Using PBEsol in VASP, we obtained the ionisation energy, band gap and electron affinity of 7 films that contain nitrogen. The table shows them.

\begin{tabular}{lrrrrr}
\hline
crystal & crystal structure & film & ionisation energy (eV) & band gap (eV) & electron affinity (eV) \\
\hline
AlBN2(11-20) & R3m & 8.5 Å & 5.1 & 2.397 & 2.663 \\
Sc3InN4(100) & I4/mmm & 11.3 Å & 4.0 & 1.187 & 2.843 \\
Al2PN(010) & Cm & 15.6 Å & 5.5 & 2.223 & 3.279 \\
MgSiN2(11-20) & R3m & 6.2 Å & 5.0 & 1.686 & 3.283 \\
AlN(110) & – & 9 Å, Al at the surface & 4.6 & 1.046 & 3.535 \\
Sc3In2N5(100) & C2/m & 9.3 Å & 3.7 & 0.156 & 3.565 \\
Al2GaN3(110) & – & 9 Å, Ga at the surface & 4.6 & 0.367 & 4.229 \\
\hline
\end{tabular}

The largest band gap in the table belongs to AlBN2(11-20) (2.397 eV). The smallest band gap belongs to Sc3In2N5(100) (0.156 eV). The electron affinity largely runs against the band gap. Crystals with a larger band gap mostly show a smaller electron affinity. Compare Al2PN(010) with Sc3InN4(100). The band gap of Al2PN(010) is larger, at 2.223 eV against 1.187 eV. But its electron affinity is larger, at 3.279 eV against 2.843 eV.